The table lists mean nearest-neighbour distance and Fermi velocity for 9 crystals that contain copper, all calculated with LDA in SIESTA.

```
crystal   structure  mean nearest-neighbour distance (Å)  mean Fermi velocity (×10⁵ m/s)
Cu2AgSn     Heusler                                 2.68                            12.7
CuSe       P4_2/mmc                                 2.38                             7.7
CuAu3    Cu3Au type                                 2.79                             8.6
Al3Cu        I4/mmm                                 2.73                            12.9
CoNi2Cu        P2/m                                 2.41                             2.4
CoNiCu2        P3m1                                 2.42                             3.2
NiCu2Sn     Heusler                                 2.57                             7.7
CuPt         P4/mmm                                 2.59                             4.2
TiCu         P4/mmm                                 2.64                             4.0
```

In most pairs of crystals, the one with the higher Fermi velocity also had the larger mean nearest-neighbour distance. The comparison of CuSe with TiCu ran the other way. With 7.7 ×10⁵ m/s against 4.0 ×10⁵ m/s, CuSe had the higher Fermi velocity, yet its mean nearest-neighbour distance of 2.38 Å was smaller than the 2.64 Å of TiCu.